**Values of minimum direct gap, ionisation energy and electron affinity for films that contain tellurium**

The following 9 films that contain tellurium are shown with minimum direct gap, ionisation energy and electron affinity. The calculations used r2SCAN+rVV10 and were run in VASP. The geometries come from an earlier relaxation with PBEsol.

```
crystal        crystal structure                     film  minimum direct gap (eV)  ionisation energy (eV)  electron affinity (eV)
In2TeS(100)               Pmn2_1                    6.3 Å                     0.41                    5.14                    4.78
YAgTe2(100)              P-42_1m                   17.3 Å                     0.92                    5.52                    4.60
BaPbTe2(110)                   –  10 Å, Pb at the surface                     1.08                    5.52                    4.52
Hg2TeSe(110)              Pmc2_1                    7.8 Å                     0.84                    5.26                    4.42
Ge3TeSeS(010)                 Cm                    5.9 Å                     0.77                    4.87                    4.22
MgHg4Te5(100)              I-4m2                    6.9 Å                     1.00                    5.07                    4.07
MgCd2Te3(010)               Imm2                    6.9 Å                     2.21                    5.79                    3.65
PbTe(110)              rock salt                    4.6 Å                     1.44                    4.82                    3.54
Mg5TeS4(100)               I-4m2                    8.3 Å                     2.38                    5.34                    2.97
```

At 4.78 eV, the electron affinity of In2TeS(100) is the largest here. The electron affinity of Mg5TeS4(100), 2.97 eV, is the smallest. Crystals with a larger minimum direct gap mostly have a smaller electron affinity. Compare YAgTe2(100) and Ge3TeSeS(010). The minimum direct gap is larger for YAgTe2(100) (0.92 eV) than for Ge3TeSeS(010) (0.77 eV). The electron affinity is larger for YAgTe2(100) (4.60 eV) than for Ge3TeSeS(010) (4.22 eV). The mean electron affinity is 3.56 eV for the 3 crystals that contain magnesium and 4.35 eV for the rest.